Calculated values of minimum direct gap and ionisation energy are given for 18 films that contain magnesium. The calculations used r2SCAN+rVV10 in VASP. All structures were relaxed with PBEsol before these calculations.

```
crystal,crystal structure,film,minimum direct gap (eV),ionisation energy (eV)
MgTiO3(0001),–,"9 Å, Mg at the surface",4.17,6.346
MgZn2S3(11-20),R3m,3.8 Å,3.75,6.687
MgTi2SnO6(0001),–,"9 Å, Sn at the surface",3.35,6.209
Mg4CdS5(100),I-4m2,6.0 Å,3.08,6.238
MgZnSe2(11-20),P3m1,8.2 Å,2.96,6.350
MgTi2GeO6(0001),–,"9 Å, Ge at the surface",2.95,6.516
MgO(110),rock salt,8.9 Å,2.56,4.885
Mg3Zn5Sn2O10(11-20),–,"8 Å, Sn at the surface",2.29,5.588
CaMg2Sb2(0001),P-3m1,22.4 Å,2.18,4.026
MgZn4S5(100),I-4,8.6 Å,2.13,6.255
Mg2PCl(11-20),P-6m2,11.2 Å,2.09,5.119
MgCd2Te3(010),Imm2,13.7 Å,2.09,5.826
Mg5TeS4(100),I-4m2,4.1 Å,1.63,4.601
MgHg4Te5(100),I-4m2,4.6 Å,1.59,5.328
LiMgN(101),P4_2/mmc,11.5 Å,1.55,3.364
MgZnO2(11-20),–,"8 Å, Mg at the surface",1.36,4.850
CaMgSi(010),–,"9 Å, Mg at the surface",0.55,3.433
MgSnN2(11-20),R3m,5.1 Å,0.48,5.138
```

Values of ionisation energy range from 3.364 eV for LiMgN(101) to 6.687 eV for MgZn2S3(11-20). Where the minimum direct gap is larger, the ionisation energy is mostly higher too. Compare CaMg2Sb2(0001) with MgHg4Te5(100): the minimum direct gap is 2.18 eV against 1.59 eV, so larger for CaMg2Sb2(0001), while the ionisation energy of CaMg2Sb2(0001) is lower, 4.026 eV against 5.328 eV. Averaged over the 3 crystals that contain titanium, the ionisation energy is 6.357 eV. The remaining crystals average 5.179 eV.